Table of density of states near the Fermi level and work function for films with (001) faces

This table collects calculated density of states near the Fermi level and work function for 8 films with (001) faces. The method throughout is MS2, and the program is GPAW 26.7.0. Before these calculations, the structures had been relaxed with another method, PBEsol.

```
crystal      crystal structure                     film  DOS within 0.2 eV of the Fermi level (states/eV per atom)  work function (eV)
TaC(001)             rock salt                    6.7 Å                                                        0.3                3.46
Nb(001)                    bcc                   19.6 Å                                                        1.3                3.69
TiSi2(001)                Fddd                    6.4 Å                                                        0.8                3.81
Fe(001)                      –  13 Å, Fe at the surface                                                        1.0                3.83
Nb2Mo3(001)                  –   8 Å, Nb at the surface                                                        1.1                3.91
GeSb(001)            rock salt                   14.3 Å                                                        0.4                4.35
TeSe(001)               P4/mmm                    9.4 Å                                                        0.5                4.42
AlAs(001)            rock salt                   10.5 Å                                                        0.4                4.88
```

The density of states near the Fermi level ranges from 0.3 states/eV per atom for TaC(001) to 1.3 states/eV per atom for Nb(001). For these crystals the density of states near the Fermi level and the work function appear unrelated, at least in any way that is clear from the table.